Computed c-axis Drude plasma energy and c-axis product of resistivity and mean free path of selected crystals that contain nickel

The following c-axis Drude plasma energy and c-axis product of resistivity and mean free path of 18 crystals that contain nickel come from calculations I ran in Quantum ESPRESSO 7.5 with PBEsol.

| crystal | structure | c-axis Drude plasma energy (eV) | c-axis product of resistivity and mean free path (×10⁻¹⁶ Ω m²) |
|---|---|---|---|
| BaNiCu2 | R3m | 2.72 | 31.7 |
| BaNi2P2 | I4/mmm | 3.77 | 19.3 |
| Ti2NiMo | P4/mmm | 3.99 | 14.2 |
| NiMo2 | P-3m1 | 4.25 | 12.3 |
| TaAlNiRu | P4mm | 4.65 | 10.3 |
| Al3NiAg | P3m1 | 4.87 | 19.2 |
| Al3NiCu | P3m1 | 5.02 | 18.0 |
| NiCuRu | P3m1 | 5.19 | 9.2 |
| LaNi2Si2 | I4/mmm | 5.31 | 9.5 |
| NiAg2 | I4/mmm | 5.35 | 11.1 |
| NiAg | P4/mmm | 5.48 | 8.3 |
| FeNi | R-3m | 5.62 | 9.5 |
| NiSb | NiAs type | 5.99 | 10.3 |
| NiRu2 | P-3m1 | 6.21 | 5.8 |
| Al3NiCu2 | P-3m1 | 6.36 | 12.7 |
| HfNi2Si2 | I4/mmm | 6.56 | 7.1 |
| NiTc | P4/mmm | 6.63 | 4.8 |
| AlNiCu | P3m1 | 6.85 | 8.1 |

At the top end of c-axis product of resistivity and mean free path is BaNiCu2 with 31.7 ×10⁻¹⁶ Ω m². At the bottom end is NiTc with 4.8 ×10⁻¹⁶ Ω m². On the whole, the c-axis product of resistivity and mean free path falls as the c-axis Drude plasma energy rises, though not for every pair. The tendency does not hold for Al3NiCu2 and NiCuRu. Although Al3NiCu2 has the higher c-axis Drude plasma energy, 6.36 eV compared with 5.19 eV, its c-axis product of resistivity and mean free path of 12.7 ×10⁻¹⁶ Ω m² is larger than the 9.2 ×10⁻¹⁶ Ω m² of NiCuRu.